Crystals of space group Amm2: densities of states near the Fermi level

The table that follows gathers 19 crystals of space group Amm2 together with their densities of states near the Fermi level. The values are not measured but calculated, with LAK as implemented in VASP 6.6.1. The atomic positions and cell shapes are those obtained by an earlier relaxation with PBE. The mean atomic mass in the table is not a result of the calculations. It follows directly from the chemical formula.

```
crystal      mean atomic mass (u)  DOS within 0.2 eV of the Fermi level (states/eV per atom)
NbMoO5                       38.4                                                       0.11
Cu5AgPb2                    105.0                                                       0.28
HfNbSi4                      64.0                                                       0.41
Mn5ZnIr2                     90.6                                                       0.72
Zn3AlPt3Pb                  126.9                                                       0.26
In4AsN3                      72.0                                                       0.10
AlIn3BiP3                    84.2                                                       0.14
Ni2Cu3AgSn2                  81.7                                                       0.43
Y2GaIn2As                    92.0                                                       0.29
Zn3AlPt3Sn                  115.9                                                       0.27
AlIn3SbP3                    73.3                                                       0.36
KScNb2O6                     36.6                                                       0.34
NbGeO3                       42.7                                                       0.37
Hf3Zn4W3                    134.9                                                       0.79
Cu5AgSn2                     82.9                                                       0.25
Ta2MoCN2                     83.0                                                       0.16
Ti3Zn4W3                     95.7                                                       0.78
WMoO5                        51.4                                                       0.29
Cu5AgSb2                     83.6                                                       0.22
```

Between density of states near the Fermi level and mean atomic mass the table shows no evident connection.